This table gives density of states near the Fermi level and work function for 15 films with (11-20) faces. They were computed in VASP at the r2SCAN+rVV10 level. Geometries were taken from a prior relaxation with PBEsol.

\begin{tabular}{lrrrr}
\hline
crystal & crystal structure & film & DOS within 0.2 eV of the Fermi level (states/eV per atom) & work function (eV) \\
\hline
ZrWN2(11-20) & P-6m2 & 5.5 Å & 0.20 & 3.2 \\
Si6SnC(11-20) & R3m & 11.2 Å & 0.23 & 4.3 \\
Zr2Hf2C3N(11-20) & R-3m & 8.2 Å & 0.25 & 3.5 \\
AlAgAu(11-20) & R3m & 5.9 Å & 0.27 & 4.4 \\
CrB2(11-20) & P6/mmm & 5.9 Å & 0.29 & 5.6 \\
ZrTi2WC4(11-20) & R-3m & 7.8 Å & 0.30 & 3.9 \\
Ca2N(11-20) & R-3m & 8.9 Å & 0.32 & 2.4 \\
CoPtO2(11-20) & R-3m & 7.0 Å & 0.39 & 4.6 \\
WMoN2(11-20) & P-6m2 & 8.5 Å & 0.44 & 4.5 \\
PdTe(11-20) & – & 10 Å, Pd at the surface & 0.56 & 4.7 \\
FeNi(11-20) & WC type & 4.9 Å & 0.63 & 4.3 \\
NiTeSe(11-20) & P3m1 & 5.5 Å & 0.64 & 5.0 \\
Zr2InC(11-20) & P6\_3/mmc & 6.7 Å & 0.71 & 3.3 \\
RuMoN2(11-20) & P6\_3/mmc & 4.3 Å & 0.73 & 4.4 \\
NbN(11-20) & WC type & 4.4 Å & 0.75 & 3.9 \\
\hline
\end{tabular}

At 0.75 states/eV per atom, the density of states near the Fermi level of NbN(11-20) is the highest in the table. The lowest is that of ZrWN2(11-20), at 0.20 states/eV per atom. Sorting the crystals by work function reveals no clear pattern in the density of states near the Fermi level.